Using PBE in VASP, we calculated the volume per atom and c-axis Drude plasma energy of 12 crystals of space group R3m, and the results are collected in the table below.

<table>
<tr><th>crystal</th><th>volume per atom (Å³)</th><th>c-axis Drude plasma energy (eV)</th></tr>
<tr><td>InBSbN</td><td>17.809</td><td>1.6</td></tr>
<tr><td>TiMoGe</td><td>17.797</td><td>4.5</td></tr>
<tr><td>Al2NiAg</td><td>15.074</td><td>6.3</td></tr>
<tr><td>AlCu3Pt</td><td>13.505</td><td>5.3</td></tr>
<tr><td>Al2CoCu</td><td>13.454</td><td>5.5</td></tr>
<tr><td>VWAsC</td><td>12.911</td><td>3.8</td></tr>
<tr><td>TaMoN</td><td>12.835</td><td>4.7</td></tr>
<tr><td>TiMoC</td><td>12.803</td><td>3.5</td></tr>
<tr><td>AlNiCu3</td><td>12.402</td><td>5.3</td></tr>
<tr><td>WMoN</td><td>12.189</td><td>3.8</td></tr>
<tr><td>TiVC</td><td>12.094</td><td>4.4</td></tr>
<tr><td>TiNbCN</td><td>10.492</td><td>4.9</td></tr>
</table>

Knowing the c-axis Drude plasma energy of a crystal in this table tells one little about its volume per atom. The c-axis Drude plasma energy spans the range from 1.6 eV for InBSbN to 6.3 eV for Al2NiAg.